For 14 oxygen interstitials, maximum shift of a host atom, defect formation energy and gap between filled and empty levels were calculated with PBE in VASP and are tabulated below.

```json
[
  {"crystal": "Zr3PtS8", "crystal structure": "R-3m", "defect": "O interstitial, cell of 25 atoms", "max. shift of a host atom (Å)": 0.038, "defect formation energy (eV)": 2.39, "gap between filled and empty levels (eV)": 0.00},
  {"crystal": "K2TaNbO6", "crystal structure": "Fm-3m", "defect": "O interstitial, cell of 31 atoms", "max. shift of a host atom (Å)": 0.304, "defect formation energy (eV)": 4.58, "gap between filled and empty levels (eV)": 1.08},
  {"crystal": "HfWO5", "crystal structure": "Pmma", "defect": "O interstitial, cell of 29 atoms", "max. shift of a host atom (Å)": 0.372, "defect formation energy (eV)": 1.07, "gap between filled and empty levels (eV)": 0.00},
  {"crystal": "ZnGeN2", "crystal structure": "R-3m", "defect": "O interstitial, cell of 29 atoms", "max. shift of a host atom (Å)": 0.380, "defect formation energy (eV)": 0.05, "gap between filled and empty levels (eV)": 1.67},
  {"crystal": "SiGe5N8", "crystal structure": "F-43m", "defect": "O interstitial, cell of 29 atoms", "max. shift of a host atom (Å)": 0.462, "defect formation energy (eV)": 1.34, "gap between filled and empty levels (eV)": 1.00},
  {"crystal": "YAl2GaN4", "crystal structure": "P3m1", "defect": "O interstitial, cell of 33 atoms", "max. shift of a host atom (Å)": 0.465, "defect formation energy (eV)": -0.68, "gap between filled and empty levels (eV)": 2.04},
  {"crystal": "Al3Ga2InAs6", "crystal structure": "Cm", "defect": "O interstitial, cell of 25 atoms", "max. shift of a host atom (Å)": 0.473, "defect formation energy (eV)": -1.64, "gap between filled and empty levels (eV)": 0.71},
  {"crystal": "Ga4AsP3", "crystal structure": "P-43m", "defect": "O interstitial, cell of 33 atoms", "max. shift of a host atom (Å)": 0.488, "defect formation energy (eV)": -1.28, "gap between filled and empty levels (eV)": 1.18},
  {"crystal": "GaAl3N4", "crystal structure": "R-3m", "defect": "O interstitial, cell of 33 atoms", "max. shift of a host atom (Å)": 0.699, "defect formation energy (eV)": 1.76, "gap between filled and empty levels (eV)": 2.94},
  {"crystal": "Mg4SiSnO8", "crystal structure": "F-43m", "defect": "O interstitial, cell of 29 atoms", "max. shift of a host atom (Å)": 0.716, "defect formation energy (eV)": 1.59, "gap between filled and empty levels (eV)": 2.54},
  {"crystal": "MgTe", "crystal structure": "wurtzite", "defect": "O interstitial, cell of 37 atoms", "max. shift of a host atom (Å)": 0.870, "defect formation energy (eV)": -1.32, "gap between filled and empty levels (eV)": 1.76},
  {"crystal": "SnSiO4", "crystal structure": "P2_1", "defect": "O interstitial, cell of 25 atoms", "max. shift of a host atom (Å)": 0.873, "defect formation energy (eV)": 1.28, "gap between filled and empty levels (eV)": 1.65},
  {"crystal": "Zr3HfO8", "crystal structure": "I-42m", "defect": "O interstitial, cell of 25 atoms", "max. shift of a host atom (Å)": 0.907, "defect formation energy (eV)": 1.90, "gap between filled and empty levels (eV)": 4.02},
  {"crystal": "InF3", "crystal structure": "R-3c", "defect": "O interstitial, cell of 33 atoms", "max. shift of a host atom (Å)": 1.351, "defect formation energy (eV)": 2.36, "gap between filled and empty levels (eV)": 2.40}
]
```

A larger maximum shift of a host atom mostly goes with a larger gap between filled and empty levels. An exception: the O interstitial in Al3Ga2InAs6 has the larger maximum shift of a host atom (0.473 Å against 0.380 Å for the O interstitial in ZnGeN2) but a smaller gap between filled and empty levels (0.71 eV against 1.67 eV).